# Formation energy, mean nearest-neighbour distance, effective electron mass and minimum direct gap across a set of crystals that contain germanium

Calculated values of formation energy, mean nearest-neighbour distance, effective electron mass and minimum direct gap for 9 crystals that contain germanium are collected in the table. The calculations used r2SCAN in VASP 6.6.1.

```
crystal       structure  formation energy (eV/atom)  mean nearest-neighbour distance (Å)  electron mass (mₑ)  minimum direct gap (eV)
Ti2SiGeO8          C2/m                       −2.84                                1.843               0.737                    1.588
ZrHfGe2O6          Pmm2                       −2.48                                2.045               0.521                    2.164
SiGeO4               Cc                       −2.39                                1.632               0.515                    5.353
SiGe6O8           F-43m                       −1.56                                1.823               0.570                    2.947
ZnGeO2             Cmmm                       −1.03                                1.961               0.332                    1.054
HfSi3Ge2N8           Pm                       −0.95                                1.773               0.408                    3.102
Hf3Ge3N8             C2                       −0.94                                1.886               0.695                    2.224
CaCu2GeSe2S2         C2                       −0.80                                2.345               0.224                    1.400
GeS2           P4_12_12                       −0.35                                2.208               0.660                    2.627
```

A tendency is clear: where the mean nearest-neighbour distance is larger, the minimum direct gap is mostly smaller. Compare GeS2 with Ti2SiGeO8: GeS2 has the larger mean nearest-neighbour distance, 2.208 Å against 1.843 Å, and still its minimum direct gap (2.627 eV) is larger than that of Ti2SiGeO8 (1.588 eV). Caution: some of these crystals exist only on paper, and calculations like these cannot tell whether all of them can be made.